**Calculated work function, mean nearest-neighbour distance and band gap of single layers**

Calculations with PBE in GPAW yield the work function, mean nearest-neighbour distance and band gap of 14 single layers, which the table collects.

| crystal | work function (eV) | mean nearest-neighbour distance (Å) | band gap (eV) |
|---|---|---|---|
| Sn3Te2Se4 | 5.257 | 2.78 | 0.0 |
| NbWTe4 | 4.953 | 2.75 | 0.0 |
| TaNbPdTe6 | 4.678 | 2.73 | 0.0 |
| ZrHfTaSe6 | 4.995 | 2.64 | 0.0 |
| NbMoSe4 | 5.488 | 2.56 | 0.0 |
| TiPtSe4 | 5.058 | 2.55 | 0.0 |
| Ga2Ge2S5 | 5.449 | 2.54 | 0.0 |
| Ta3Se4S2 | 4.835 | 2.53 | 0.0 |
| Ge2Se3S | 5.672 | 2.51 | 0.0 |
| Ta2PdSe2S4 | 5.502 | 2.45 | 0.0 |
| ReMoSe2S2 | 4.317 | 2.44 | 0.0 |
| NbMoS4 | 6.035 | 2.44 | 0.0 |
| V2SnS6 | 5.886 | 2.42 | 0.0 |
| NiS | 4.922 | 2.22 | 0.0 |

The largest mean nearest-neighbour distance in the table belongs to Sn3Te2Se4, the smallest mean nearest-neighbour distance to NiS. No tendency connects the work function with the mean nearest-neighbour distance among these crystals.